For 15 crystals of space group Amm2 that contain oxygen, I calculated the minimum direct gaps with PBE as implemented in SIESTA. The results are collected in the following table. I took the geometries from a prior relaxation with PBEsol. I derived the mean atomic mass from the chemical formula, not from the calculations.

| crystal | minimum direct gap (eV) | mean atomic mass (u) |
|---|---|---|
| ZrHfTi2O8 | 2.443 | 41 |
| ZrHf2SiO8 | 3.507 | 50 |
| ZnBe3O4 | 3.740 | 20 |
| Zr3HfO8 | 4.154 | 48 |
| Ba2TiPbO6 | 1.142 | 63 |
| HfSn3O8 | 1.666 | 55 |
| TaPb2SbO6 | 0.993 | 81 |
| TaPb2AsO6 | 1.471 | 77 |
| BaCaTi2O6 | 2.465 | 37 |
| TaVIn2O8 | 3.241 | 49 |
| TaPb2BiO6 | 1.890 | 90 |
| BaSrZn2S2O2 | 2.641 | 56 |
| Ba2HfTiO6 | 3.090 | 60 |
| Zr3SiO8 | 3.484 | 36 |
| MgPbO2 | 1.247 | 66 |

There is a general tendency for the mean atomic mass to be lower when the minimum direct gap is larger. This does not hold for ZrHf2SiO8 and BaCaTi2O6. Although the minimum direct gap of ZrHf2SiO8 is larger (3.507 eV compared with 2.465 eV), its mean atomic mass of 50 u is higher than the 37 u of BaCaTi2O6. Averaged over the 5 crystals that contain lead, the minimum direct gap is 1.349 eV. For the remaining crystals, the mean is 3.043 eV. I should add that these results say nothing about whether each crystal can actually be made. Some have not been made and exist only on paper.